## Computed band gaps for crystals that contain zinc

For 10 crystals that contain zinc I computed the band gaps with GLLB-SC. The calculations were carried out in GPAW, and the table summarizes the results. I took the crystal structures from earlier relaxations performed with PBE. Unlike the other columns, the mean atomic mass is not a result of the calculations but is fixed by the formula.

| crystal | structure | mean atomic mass (u) | band gap (eV) |
|---|---|---|---|
| TiZnO3 | R-3 | 32.25 | 5.16 |
| MgZnSeS | P3m1 | 50.18 | 3.03 |
| MgZnSeS | Pmm2 | 50.18 | 3.59 |
| ZnIn2O4 | spinel | 51.29 | 2.91 |
| ZnGeAsP | I2_12_12_1 | 60.98 | 1.07 |
| Zn3Se2S | P3m1 | 64.36 | 2.28 |
| Zn5Te2Se2S | Cm | 77.21 | 1.63 |
| ZnCd3Se2S2 | Pm | 78.08 | 1.53 |
| Zn6Te4SeS | C222 | 84.48 | 1.68 |
| ZnHgSeS | R3m | 94.25 | 0.80 |

I find the largest band gap for TiZnO3 (5.16 eV) and the smallest band gap for ZnHgSeS (0.80 eV). I observe a general tendency for the mean atomic mass to be lower in crystals whose band gap is larger, with some exceptions. An exception is Zn6Te4SeS: its band gap of 1.68 eV is larger than that of ZnGeAsP (1.07 eV), but its mean atomic mass is higher, 84.48 u compared with 60.98 u.

The calculations do not indicate which of these crystals can be synthesized, and some of them are purely hypothetical.